Using PET-MAD-S 1.6 in UPET 0.3.1, we calculated the longitudinal speed of sound and maximum zone-centre phonon frequency without LO shift of 10 crystals that contain molybdenum, and the results are listed below.

```
crystal            longitudinal speed of sound (km/s)  max. phonon at Γ, no LO shift (cm⁻¹)
Ti2NbMoN4 (P2/m)                                  8.0                                   599
NbMoTe3 (P2_1/m)                                  3.6                                   260
Mo2SiP (P-6m2)                                    7.6                                   456
W2MoN3 (Cm)                                       5.9                                   524
W4Mo3 (Fmm2)                                      4.9                                   213
Ta2Mo (Fmmm)                                      3.9                                   176
Ti2MoCN2 (I4/mmm)                                 8.1                                   582
WMo6 (C2/m)                                       5.3                                   215
ZrWMo2N4 (P2/m)                                   7.1                                   570
TaW2MoSi8 (P2/m)                                  6.7                                   417
```

On the whole, maximum zone-centre phonon frequency without LO shift and longitudinal speed of sound go together here: where the maximum zone-centre phonon frequency without LO shift is higher, the longitudinal speed of sound is usually higher too. Exceptions exist. For NbMoTe3, the maximum zone-centre phonon frequency without LO shift is 260 cm⁻¹ and the longitudinal speed of sound 3.6 km/s, for W4Mo3 they are 213 cm⁻¹ and 4.9 km/s, so the maximum zone-centre phonon frequency without LO shift of NbMoTe3 is higher while its longitudinal speed of sound is lower. At the top end of the longitudinal speed of sound range sits Ti2MoCN2 with 8.1 km/s, and at the bottom end sits NbMoTe3 with 3.6 km/s. The 4 crystals that contain nitrogen have a mean longitudinal speed of sound of 7.3 km/s. The rest average 5.3 km/s.